## Mean nearest-neighbour distance, formation energy and density for a set of crystals of space group P-4m2

For 12 crystals of space group P-4m2 we calculated the mean nearest-neighbour distance, formation energy and density with HSE06, using VASP, and collected the results in the table below. Unlike the other columns, the mean atomic mass does not come from the calculations but from the formula of each crystal.

```
crystal	mean nearest-neighbour distance (Å)	formation energy (eV/atom)	density (g/cm³)	mean atomic mass (u)
In2BiSb	2.866	-0.143	6.338	140.09
HgPbSe2	2.767	-0.314	6.781	141.43
In2BiAs	2.742	-0.172	6.428	128.39
In3AuP2Te2	2.635	-0.303	6.100	107.32
LiIn3P2Te2	2.630	-0.528	4.794	83.57
In3CuP2Te2	2.580	-0.366	5.383	90.64
Al3CuAs2Te2	2.514	-0.560	4.540	68.69
Al3CuAs2Se2	2.437	-0.719	4.197	56.53
Nb2Co2SiGe	2.419	-0.501	7.657	67.40
Al3CuAs2S2	2.361	-0.770	3.596	44.81
AlAgS2	2.346	-0.856	3.878	49.74
B2PN	1.727	-0.342	3.222	16.65
```

The mean nearest-neighbour distance ranges from 1.727 Å for B2PN to 2.866 Å for In2BiSb. As a rule, the mean atomic mass is higher where the mean nearest-neighbour distance is larger. This is a tendency, not a strict law. In2BiSb and HgPbSe2 are an example where the tendency fails: the mean nearest-neighbour distance of In2BiSb is larger (2.866 Å against 2.767 Å), and still its mean atomic mass, 140.09 u, is lower than the 141.43 u found for HgPbSe2. Down one group of the periodic table, with everything else unchanged, the mean nearest-neighbour distance rises step by step: Al3CuAs2S2 2.361 Å, Al3CuAs2Se2 2.437 Å, Al3CuAs2Te2 2.514 Å.